**The defect formation energy and outward shift of the neighbours of oxygen vacancies**

What follows is a set of 11 oxygen vacancies, with the defect formation energy and outward shift of the neighbours of each worked out by calculation with PBEsol in VASP.

```
crystal,crystal structure,defect,defect formation energy (eV),mean outward shift of neighbours (Å)
Ti3NbO8,P2/m,"O vacancy (site 3 of 4), cell of 23 atoms",5.486,0.27
K3Ta2NbO9,P4/mmm,"O vacancy (site 2 of 4), cell of 29 atoms",5.604,0.16
Li8CeO6,R-3,"O vacancy, cell of 29 atoms",6.196,0.16
Mg2Mo3O8,P6_3mc,"O vacancy (next to 1 Mg and 2 Mo), cell of 25 atoms",5.219,0.15
ReW2O9,Cmmm,"O vacancy (site 4 of 4), cell of 23 atoms",4.358,0.09
SrMnO3,I4/mcm,"O vacancy (site 1 of 2), cell of 39 atoms",2.585,0.04
Na2AlCoO4,C2/m,"O vacancy (next to 2 Al and 1 Co), cell of 31 atoms",5.191,0.02
NaRhO2,R-3m,"O vacancy, cell of 27 atoms",3.027,-0.08
Sn3PbO8,Cmmm,"O vacancy (site 2 of 3), cell of 23 atoms",2.538,-0.12
CsSbP2O8,P-3,"O vacancy (4-fold site), cell of 35 atoms",3.837,-0.12
MgZn4O5,Cm,"O vacancy (site 2 of 5), cell of 29 atoms",4.236,-0.16
```

The O vacancy in Li8CeO6 has the highest defect formation energy in the table, 6.196 eV, and the O vacancy in Sn3PbO8 the lowest defect formation energy, 2.538 eV. The defect formation energy and the outward shift of the neighbours move together for most of these crystals, a higher defect formation energy generally coming with a larger outward shift of the neighbours. One pair that breaks the pattern is the O vacancy in MgZn4O5 and the O vacancy in SrMnO3. Although the O vacancy in MgZn4O5 has a higher defect formation energy (4.236 eV, compared with 2.585 eV for the O vacancy in SrMnO3), its outward shift of the neighbours is smaller (−0.16 Å, compared with 0.04 Å). These energies are for neutral defects, with atoms exchanged against the pure elements.